Young's modulus, Debye temperature, density and formation energy of crystals that contain aluminium

This table holds Young's modulus, Debye temperature, density and formation energy for 13 crystals that contain aluminium. The calculations used PET-OMat-S as implemented in UPET 0.3.1.

| crystal | structure | Young's modulus (GPa) | elastic Debye temperature (K) | density (g/cm³) | formation energy (eV/atom) |
|---|---|---|---|---|---|
| Y2Sc3AlN6 | Cm | 267 | 681 | 4.772 | −1.6718 |
| ScAlIn2N4 | Fmmm | 268 | 598 | 6.401 | −0.5501 |
| Al3GaIn2N6 | P3m1 | 221 | 588 | 5.122 | −0.7063 |
| Sc5Al2InN8 | I-4m2 | 144 | 525 | 3.819 | −1.3356 |
| Al4AsP3 | Amm2 | 113 | 488 | 2.662 | −0.5874 |
| Al7In2Ni6 | R3 | 187 | 485 | 5.799 | −0.4906 |
| TiAl5Cu | P4/mmm | 112 | 453 | 3.653 | −0.2303 |
| Al2Co2Cu | R3m | 146 | 431 | 6.093 | 0.0084 |
| TaAlGa2 | I-4m2 | 199 | 389 | 9.027 | −0.2368 |
| Al8SbAs7 | Pmm2 | 95 | 366 | 3.677 | −0.4257 |
| Al2Co5Pt | R-3m | 112 | 304 | 9.319 | −0.2473 |
| Al3In5Sb6AsP | Pm | 59 | 227 | 4.886 | −0.1470 |
| AlIn3Pd2 | Cmmm | 47 | 182 | 7.565 | −0.4149 |

Y2Sc3AlN6 has the highest Debye temperature, at 681 K. AlIn3Pd2 has the lowest Debye temperature, at 182 K. The Debye temperature and the Young's modulus mostly go together: a higher Debye temperature usually means a higher Young's modulus. Al4AsP3 and TaAlGa2 break the trend. With 488 K, the Debye temperature of Al4AsP3 is higher than the 389 K of TaAlGa2. The Young's modulus of Al4AsP3 is lower, though: 113 GPa against 199 GPa. This also happens for Sc5Al2InN8 and Al7In2Ni6. Sc5Al2InN8 has the higher Debye temperature, 525 K compared with 485 K. Still, the Young's modulus of Sc5Al2InN8 is lower, 144 GPa compared with 187 GPa. The 4 crystals that contain nitrogen have a mean Debye temperature of 598 K. For the others, the mean is 369 K.